## Crystals of three elements and their density of states near the Fermi level and Fermi velocity

Calculations with PBE, carried out in CP2K 2026.2, yielded the density of states near the Fermi level and Fermi velocity of the 15 crystals of three elements shown in the table. Prior to these calculations, the structures were relaxed with PBEsol. No calculation is involved in the mean atomic mass, which is given by the formula of each crystal.

| crystal | structure | DOS within 0.2 eV of the Fermi level (states/eV per atom) | mean Fermi velocity (×10⁵ m/s) | mean atomic mass (u) |
|---|---|---|---|---|
| LiAg2Sn | Heusler | 0.2 | 12.295 | 85.35 |
| Li2InPd | F-43m | 0.4 | 9.006 | 58.78 |
| AlCu2Ag | R3m | 0.3 | 8.584 | 65.49 |
| Hf2PC | R-3m | 0.3 | 7.094 | 99.99 |
| TaMoN2 | P-3m1 | 0.4 | 6.124 | 76.23 |
| TaVC2 | P4/mmm | 0.5 | 5.326 | 63.98 |
| NiCu2Ag | R3m | 0.5 | 5.306 | 73.41 |
| ZrTaSi2 | R-3m | 0.6 | 4.376 | 82.09 |
| MnAl2Ni | P4/mmm | 0.6 | 3.583 | 41.90 |
| TaMoN2 | P-6m2 | 0.5 | 3.518 | 76.23 |
| Cu2PtRh | R3m | 1.1 | 3.401 | 106.27 |
| Fe2ReSi | Heusler | 0.7 | 3.122 | 81.50 |
| NbAl2Ni | I-4m2 | 0.8 | 2.938 | 51.39 |
| TiAgRu2 | I-4m2 | 1.0 | 2.592 | 89.47 |
| Fe2NF | R-3m | 0.7 | 2.361 | 36.17 |

The density of states near the Fermi level ranges from 0.2 states/eV per atom for LiAg2Sn to 1.1 states/eV per atom for Cu2PtRh. In most cases, the Fermi velocity is lower where the density of states near the Fermi level is higher. One departure is seen for Cu2PtRh, whose density of states near the Fermi level of 1.1 states/eV per atom is higher than the 0.7 states/eV per atom of Fe2NF, while its Fermi velocity of 3.401 ×10⁵ m/s is higher than the 2.361 ×10⁵ m/s of Fe2NF.